The table lists the calculated mean nearest-neighbour distance and work function of 19 films that contain cobalt. All values were obtained with PBEsol in the unnamed plane-wave code.

| crystal | crystal structure | film | mean nearest-neighbour distance (Å) | work function (eV) |
|---|---|---|---|---|
| MnFeCo2Ni2Pt2(110) | – | 8 Å, Fe at the surface | 2.4496 | 5.2 |
| Co3Si(0001) | P6_3/mmc | 5.9 Å | 2.3802 | 5.1 |
| Fe6Co5Ni(010) | Cmmm | 11.9 Å | 2.3897 | 4.9 |
| CoNiSi4(10-10) | R-3m | 5.4 Å | 2.2666 | 4.8 |
| Co3Ni2Pt(001) | I4_1/amd | 10.5 Å | 2.4577 | 4.8 |
| Ta10CoRuMo8(110) | – | 9 Å, Ru at the surface | 2.6630 | 4.7 |
| Ta10CoNiMo8(110) | – | 9 Å, Ni at the surface | 2.6529 | 4.7 |
| HfCoNiSi2(010) | C2/m | 7.4 Å | 2.3133 | 4.7 |
| CoRuSi2(100) | P2_1 | 4.6 Å | 2.3083 | 4.7 |
| Fe3Co3NiPd2(10-10) | P31m | 3.8 Å | 2.3837 | 4.6 |
| Co3Ni2Ru(11-20) | P3m1 | 3.8 Å | 2.3230 | 4.5 |
| Co2CuAg(010) | Cm | 3.9 Å | 2.3665 | 4.5 |
| FeCoNi(100) | I4mm | 3.7 Å | 2.3205 | 4.4 |
| Ti2CoReSi2(10-10) | – | 8 Å, Co at the surface | 2.4027 | 4.3 |
| TiNbCoRu(110) | – | 9 Å, Co at the surface | 2.5297 | 4.2 |
| ThGa4Co(110) | Cmcm | 4.0 Å | 2.4208 | 3.9 |
| MgCo2(10-10) | P6_3/mmc | 4.1 Å | 2.4109 | 3.8 |
| NaCoO2(11-20) | R-3m | 4.3 Å | 1.9539 | 3.4 |
| Ba2CoPdAs2(11-20) | – | 9 Å, Co at the surface | 2.6248 | 3.1 |

No clear relation between the work function and the mean nearest-neighbour distance is apparent in this table. The 9 crystals that contain nickel have a mean work function of 4.7 eV, whereas the mean for the remaining crystals is 4.2 eV.